**Crystals of space group I4/mmm: density, density of states near the Fermi level and mean nearest-neighbour distance from calculation**

Using RPBE as implemented in SIESTA, we computed the density, density of states near the Fermi level and mean nearest-neighbour distance of 11 crystals of space group I4/mmm, and the table shows them side by side.

| crystal | density (g/cm³) | DOS within 0.2 eV of the Fermi level (states/eV per atom) | mean nearest-neighbour distance (Å) |
|---|---|---|---|
| ZnN2 | 2.4 | 0.620 | 1.4133 |
| MgN2 | 2.7 | 0.557 | 1.5919 |
| V2O5 | 2.7 | 0.312 | 1.8007 |
| LuNi2B2C | 8.3 | 0.516 | 1.8672 |
| HfH2 | 11.2 | 0.192 | 2.0658 |
| ZrH2 | 5.5 | 0.221 | 2.0965 |
| Pt2Si | 14.4 | 0.253 | 2.5082 |
| TiAl2W | 7.5 | 0.555 | 2.7755 |
| Pt3W | 20.3 | 0.710 | 2.7813 |
| BaAl4 | 3.4 | 0.265 | 2.8834 |
| Hf2Ag | 12.1 | 0.418 | 3.0554 |

Knowing the density of states near the Fermi level of a crystal here says little about its mean nearest-neighbour distance. MgN2 and TiAl2W have nearly the same density of states near the Fermi level, 0.557 states/eV per atom and 0.555 states/eV per atom, yet their mean nearest-neighbour distances differ clearly: 1.5919 Å against 2.7755 Å. Across the table, densities of states near the Fermi level run from 0.192 states/eV per atom for HfH2 to 0.710 states/eV per atom for Pt3W.